### Defect formation energy, outward shift of the neighbours and maximum shift of a host atom of oxygen vacancies

For 10 oxygen vacancies I have computed the defect formation energy, outward shift of the neighbours and maximum shift of a host atom with MACE-MPA-0, using MACE. The results are collected in the table below.

| crystal | crystal structure | defect | defect formation energy (eV) | mean outward shift of neighbours (Å) | max. shift of a host atom (Å) |
|---|---|---|---|---|---|
| TiO2 | C2/m | O vacancy (site 2 of 4), cell of 35 atoms | −0.1 | 0.15 | 0.233 |
| MgZn2O3 | P31m | O vacancy (next to 4 Zn), cell of 35 atoms | 4.4 | −0.27 | 0.268 |
| Ta2O5 | Cmmm | O vacancy (site 1 of 3), cell of 27 atoms | 0.9 | 0.07 | 0.238 |
| ZnO | Imm2 | O vacancy, −4.5% biaxial strain in the (110) plane, cell of 31 atoms | 3.7 | −0.27 | 0.364 |
| HfSnO4 | F-43m | O vacancy, cell of 23 atoms | 4.2 | −0.33 | 0.484 |
| MgZn3O4 | P3m1 | O vacancy (site 4 of 8), cell of 47 atoms | 5.9 | −0.11 | 0.315 |
| Zr3O | R-3c | O vacancy, cell of 31 atoms | 5.9 | 0.01 | 0.037 |
| ZrHf3O8 | P1 | O vacancy (site 7 of 8), cell of 23 atoms | 6.2 | 0.07 | 0.157 |
| Ge4PbO9 | C2 | O vacancy (site 5 of 5), cell of 27 atoms | 4.0 | −0.27 | 0.277 |
| SiGeO4 | I-4 | O vacancy, cell of 29 atoms | 4.4 | −0.30 | 0.688 |

Looking down the table, I see that the crystals with a larger maximum shift of a host atom mostly show a smaller outward shift of the neighbours. A counterexample: the O vacancy in TiO2 (maximum shift of a host atom 0.233 Å, outward shift of the neighbours 0.15 Å) and the O vacancy in Zr3O (maximum shift of a host atom 0.037 Å, outward shift of the neighbours 0.01 Å). The maximum shift of a host atom of the O vacancy in TiO2 is larger, yet its outward shift of the neighbours is larger. I find another exception in the O vacancy in MgZn3O4 and the O vacancy in MgZn2O3. With a maximum shift of a host atom of 0.315 Å, the O vacancy in MgZn3O4 exceeds the O vacancy in MgZn2O3 (0.268 Å), but the outward shift of the neighbours of the O vacancy in MgZn3O4, −0.11 Å, is larger than the −0.27 Å found for the O vacancy in MgZn2O3. The largest outward shift of the neighbours in the table belongs to the O vacancy in TiO2 and the smallest to the O vacancy in HfSnO4. The defect energies here assume that any atom added or removed is exchanged with its pure element. The defects themselves are neutral.